# Crystals of space group R3m and their formation energy, density and volume per atom

The table lists the formation energy, density and volume per atom of 7 crystals of space group R3m. All values were calculated with PBE in CP2K.

<table>
<tr><th>crystal</th><th>formation energy (eV/atom)</th><th>density (g/cm³)</th><th>volume per atom (Å³)</th></tr>
<tr><td>In7As3P4</td><td>-0.25</td><td>4.9</td><td>28.0</td></tr>
<tr><td>SiC3</td><td>0.40</td><td>3.3</td><td>8.2</td></tr>
<tr><td>AlBN2</td><td>-0.97</td><td>3.3</td><td>8.3</td></tr>
<tr><td>Hg5Se2S3</td><td>-0.18</td><td>7.3</td><td>28.7</td></tr>
<tr><td>ScAgO2</td><td>-2.18</td><td>5.7</td><td>13.5</td></tr>
<tr><td>Al3In4As4P3</td><td>-0.37</td><td>4.3</td><td>25.7</td></tr>
<tr><td>Ga2Cd3O6</td><td>-1.22</td><td>6.2</td><td>13.9</td></tr>
</table>

A larger volume per atom usually means a higher density in this table. The link is a tendency, not an exact one. In7As3P4 and Ga2Cd3O6 do not fit the tendency. In7As3P4 has a larger volume per atom (28.0 Å³, against 13.9 Å³ for Ga2Cd3O6). Its density is lower all the same (4.9 g/cm³, against 6.2 g/cm³). Recall the basic relation. Density is mass per atom over volume per atom. For u and Å³, the factor 1.6605 yields g/cm³. The range of the volume per atom runs from 8.2 Å³ for SiC3 to 28.7 Å³ for Hg5Se2S3.